For 7 crystals of space group I4/mmm that contain nitrogen, the table gives the band gap and lattice parameter a as PBE calculations in CP2K yield them.

```
crystal  band gap (eV)  a (Å)
Y2InN3             0.8  3.454
Sc2InN3            0.6  3.240
Hf4TiN5            0.0  3.166
Sc2GaN3            0.5  3.159
Sc2AlN3            0.3  3.127
Ti5C2N3            0.0  3.025
Ti2VCN2            0.0  2.976
```

Down one group of the periodic table, with only one element changing, the band gap rises at each step: Sc2AlN3 0.3 eV, Sc2GaN3 0.5 eV, Sc2InN3 0.6 eV. The table shows a tendency for the band gap to increase along with the lattice parameter a. Hf4TiN5 and Sc2AlN3 run against this trend: Hf4TiN5 has the larger lattice parameter a (3.166 Å against 3.127 Å), yet its band gap is smaller, 0.0 eV against 0.3 eV. A mean band gap of 0.0 eV characterizes the 3 crystals that contain titanium, while the remaining crystals average 0.6 eV. Hf4TiN5 and Sc2GaN3 have nearly the same lattice parameter a, 3.166 Å and 3.159 Å, but their band gap differs clearly: 0.0 eV against 0.5 eV.